We calculated the ionisation energy, electron affinity and minimum direct gap of 8 films that contain indium with PBE+D3 as implemented in CP2K, and the values are collected in the table. Prior to these calculations, the structures were relaxed with PBE.

| crystal | crystal structure | film | ionisation energy (eV) | electron affinity (eV) | minimum direct gap (eV) |
|---|---|---|---|---|---|
| GaInSbP(11-20) | R3m | 6.4 Å | 4.923 | 4.691 | 0.33 |
| GaInSb2(11-20) | P3m1 | 6.8 Å | 4.877 | 4.309 | 0.97 |
| GaIn4As3P2(100) | Imm2 | 4.2 Å | 5.225 | 3.914 | 1.31 |
| In2S3(10-11) | R-3c | 5.5 Å | 5.985 | 4.653 | 1.38 |
| InHO2(100) | Pmn2_1 | 16.7 Å | 6.416 | 4.901 | 1.55 |
| ZnIn2Se4(101) | I-42m | 5.2 Å | 6.269 | 4.894 | 1.64 |
| AlInO3(11-20) | R3c | 10.4 Å | 6.746 | 5.021 | 1.72 |
| GaInS3(010) | Cm | 7.7 Å | 6.305 | 4.432 | 1.87 |

With 5.021 eV, AlInO3(11-20) showed the largest electron affinity of all entries. At the other end, the electron affinity of GaIn4As3P2(100) was 3.914 eV. Crystals with a higher ionisation energy generally had a larger electron affinity, although the trend was not strict. The trend was broken by GaInS3(010) and GaInSbP(11-20): although the ionisation energy was higher for GaInS3(010) (6.305 eV) than for GaInSbP(11-20) (4.923 eV), the electron affinity of GaInS3(010) was smaller, at 4.432 eV against 4.691 eV. Grouping the crystals showed that the 4 that contain gallium had an average electron affinity of 4.337 eV, while the remaining ones had an average of 4.867 eV.